**Maximum atomic spin moment and maximum gap near the Fermi level for a set of point defects in crystals that contain aluminium**

The table below lists the maximum atomic spin moment and maximum gap near the Fermi level of 6 point defects in crystals that contain aluminium. All values were calculated with r2SCAN in VASP. All structures used here were first relaxed with PBE.

```
crystal   crystal structure                                      defect  max. spin moment of an atom (μB)  max. gap near the Fermi level (eV)
Al5GaN6                  R3  Al vacancy (site 1 of 3), cell of 47 atoms                              0.47                               2.687
Al3InO6                  R3  Al vacancy (site 2 of 3), cell of 39 atoms                              0.38                               3.511
AlP             zinc blende          Al-on-P antisite, cell of 54 atoms                              0.19                               0.349
Al3As2P                  Cm            P interstitial, cell of 37 atoms                              0.16                               0.726
AlBN2                 P-4m2                  Zn-doped, cell of 32 atoms                              0.13                               3.444
Al4SbAs3              P-43m                Sb vacancy, cell of 31 atoms                              0.05                               0.955
```

The maximum atomic spin moment and the maximum gap near the Fermi level do not appear to be related in any clear way for these crystals. The maximum gap near the Fermi level is largest for the Al vacancy in Al3InO6 (3.511 eV) and smallest for the Al-on-P antisite in AlP (0.349 eV).